We calculated the mean nearest-neighbour distance, Young's modulus, formation energy and minimum optical phonon frequency of 9 crystals of space group Pm with SevenNet-0, using SevenNet, and collected the results in the table below.

| crystal | mean nearest-neighbour distance (Å) | Young's modulus (GPa) | formation energy (eV/atom) | min. optical phonon at Γ (cm⁻¹) |
|---|---|---|---|---|
| Pt4Si3Ge3 | 2.4398 | 52.55 | -0.482 | 31.1 |
| Zn3Pt3Sn2 | 2.5956 | 50.38 | -0.438 | 44.4 |
| Zn3Ni4Si3 | 2.3565 | 101.40 | -0.398 | 65.3 |
| HfCo2NiSi4 | 2.3652 | 113.28 | -0.468 | 85.5 |
| ZrHf2Ta3Sb2 | 2.7666 | 115.35 | -0.190 | 65.8 |
| Hf2TiVSi4 | 2.5118 | 151.42 | -0.676 | 81.3 |
| CoPt2RuSi4 | 2.4004 | 121.53 | -0.657 | 61.5 |
| ZrSi2GeO8 | 1.8487 | 313.20 | -2.458 | 123.8 |
| V2W2Si5Ge3 | 2.5789 | 181.40 | -0.288 | 71.8 |

For the Young's modulus, the range runs from 50.38 GPa for Zn3Pt3Sn2 up to 313.20 GPa for ZrSi2GeO8. On the whole, the Young's modulus goes up with the minimum optical phonon frequency: where the minimum optical phonon frequency is higher, the Young's modulus is mostly higher too. For HfCo2NiSi4 against CoPt2RuSi4 it works the other way: the higher minimum optical phonon frequency belongs to HfCo2NiSi4 (85.5 cm⁻¹ against 61.5 cm⁻¹), but the Young's modulus of HfCo2NiSi4 is lower (113.28 GPa against 121.53 GPa). The mean Young's modulus is 74.82 GPa for the group of 3 crystals that contain platinum, against 162.68 GPa outside that group.